Minimum direct gaps for a set of crystals of three elements

The table below lists the minimum direct gaps of 8 crystals of three elements, as calculated with mBJ in VASP 6.6.1. Before these calculations, the structures were relaxed with a different method, PBEsol. The mean atomic mass in the table is not a result of the calculations. It follows directly from the chemical formula.

| crystal | structure | minimum direct gap (eV) | mean atomic mass (u) |
|---|---|---|---|
| Si3GeO8 | P3 | 7.653 | 24 |
| CaMgO2 | R-3m | 6.659 | 24 |
| Sc5AlN6 | P2/m | 1.127 | 28 |
| Al2AsP | Pmn2_1 | 2.302 | 40 |
| ZnGeN2 | P2_1/c | 2.888 | 42 |
| Hf3Si3N8 | R3 | 3.944 | 52 |
| Ga4As3P | Amm2 | 1.798 | 67 |
| Sr3SbN | Pm-3m | 0.774 | 80 |

The minimum direct gap ranges from 0.774 eV for Sr3SbN to 7.653 eV for Si3GeO8. The minimum direct gap and the mean atomic mass tend to move in opposite directions: where the minimum direct gap is larger, the mean atomic mass is mostly lower. One exception is Hf3Si3N8. Its minimum direct gap of 3.944 eV exceeds the 1.127 eV of Sc5AlN6, while its mean atomic mass, at 52 u, is higher than that of Sc5AlN6, at 28 u. For the 4 crystals that contain nitrogen, the mean minimum direct gap amounts to 2.183 eV, compared with 4.603 eV for the remainder of the table.